The table below lists the maximum gap near the Fermi level and distance to the site's neighbours of 15 point defects in crystals that contain phosphorus. All values were calculated with r2SCAN in VASP.

| crystal | crystal structure | defect | max. gap near the Fermi level (eV) | mean distance to neighbours (Å) |
|---|---|---|---|---|
| SrCd2AsP | P4mm | Au-doped, cell of 30 atoms | 1.23 | 3.08 |
| PbPTe3 | – | Se-doped, sheet, cell of 30 atoms | 0.45 | 2.74 |
| Al2SbP | R3m | Sn-doped, cell of 28 atoms | 0.46 | 2.60 |
| GaInAsP | I2_12_12_1 | 25% Cd | 0.85 | 2.59 |
| AlGaAsP | Pmm2 | In-doped, cell of 32 atoms | 1.55 | 2.56 |
| ZnSnP2 | I-42d | In-doped, cell of 32 atoms | 1.22 | 2.54 |
| Al2In3As3P2 | Cm | 16.7% S | 1.08 | 2.53 |
| Al5GaAs3P3 | P3m1 | 8.33% S | 1.17 | 2.44 |
| Al5SbAs2P2 | R3m | Zn-doped, cell of 30 atoms | 0.76 | 2.44 |
| In2AsP | R3m | 6.25% Si | 0.32 | 2.43 |
| AlInP2 | I-42d | Zn-doped, cell of 32 atoms | 2.02 | 2.41 |
| Ga2AsP | P-4m2 | Ge-doped, cell of 32 atoms | 1.35 | 2.40 |
| BP | wurtzite | 6.25% Sn | 0.94 | 2.37 |
| PtP2 | Pa-3 | Ni-doped, cell of 24 atoms | 0.58 | 2.32 |
| CuPN2 | I-42d | Ge-doped, cell of 32 atoms | 0.93 | 2.16 |

For these crystals, the maximum gap near the Fermi level was not a useful guide to the distance to the site's neighbours, as the two showed no clear relation. The distance to the site's neighbours ranged from 2.16 Å for Ge-doped CuPN2 to 3.08 Å for Au-doped SrCd2AsP.